This table holds calculated mean nearest-neighbour distance, minimum direct gap and lattice parameter c for 7 crystals of space group I-42m. The calculations used PBE+D3 and were run in CP2K. Whether every crystal here can be made is not shown by these calculations. Some are known only on paper.

| crystal | mean nearest-neighbour distance (Å) | minimum direct gap (eV) | c (Å) |
|---|---|---|---|
| CaSn2PbO6 | 2.187 | 1.6 | 8.399 |
| SrSn2PbO6 | 2.203 | 1.5 | 8.456 |
| BaSn2PbO6 | 2.230 | 1.2 | 8.481 |
| GaAl3N4 | 1.901 | 3.5 | 8.830 |
| GaAl3As4 | 2.470 | 1.4 | 11.418 |
| Li2HgSiTe4 | 2.614 | 0.8 | 12.314 |
| Al3GaSb4 | 2.686 | 0.9 | 12.409 |

Of all crystals listed, GaAl3N4 has the largest minimum direct gap (3.5 eV) and Li2HgSiTe4 the smallest (0.8 eV). Crystals with a larger minimum direct gap mostly have a smaller mean nearest-neighbour distance. GaAl3As4 and BaSn2PbO6 go against this tendency. GaAl3As4 has the larger minimum direct gap of the two (1.4 eV against 1.2 eV). Yet its mean nearest-neighbour distance is larger: 2.470 Å against 2.230 Å. Consider CaSn2PbO6 1.6 eV, SrSn2PbO6 1.5 eV, BaSn2PbO6 1.2 eV. Only one element differs, moving down a group, and the minimum direct gap falls throughout.